## A table of density of states near the Fermi level and substitution energy for point defects in crystals that contain aluminium

Using VASP with PBEsol, we calculated the density of states near the Fermi level and substitution energy of 9 point defects in crystals that contain aluminium. The results are tabulated here.

```
crystal     crystal structure                                                               defect  DOS within 0.4 eV of the Fermi level (states/eV per atom)  substitution energy (eV)
AlNi                CsCl type                                           Pb-doped, cell of 32 atoms                                                       0.42                      2.93
Ti3Al8W                  Amm2                                           Mn-doped, cell of 36 atoms                                                       0.54                      1.25
Al4In2As5P               P3m1                                           Be-doped, cell of 36 atoms                                                       0.34                      1.12
Ta2NbAl12W               Pmmm                                           Cd-doped, cell of 32 atoms                                                       0.20                      0.77
LaAlNi4                 P-6m2                                           Sn-doped, cell of 36 atoms                                                       0.66                      0.58
ScAl                CsCl type                                           Ni-doped, cell of 32 atoms                                                       0.51                      0.45
AlRu                     R-3m  Ge-doped, −1.5% biaxial strain in the (111) plane, cell of 32 atoms                                                       0.68                      0.28
Zr5Al2C3                 R-3m                                           Ti-doped, cell of 30 atoms                                                       0.36                      0.17
Al4NiRu                  R-3m                                           Pd-doped, cell of 24 atoms                                                       0.47                     -1.12
```

Among all entries, Ge-doped AlRu has the highest density of states near the Fermi level at 0.68 states/eV per atom, while Cd-doped Ta2NbAl12W has the lowest at 0.20 states/eV per atom. No clear relation between substitution energy and density of states near the Fermi level is apparent in this table.

Here the defects carry no charge, and their energies assume atoms are exchanged with the pure elements.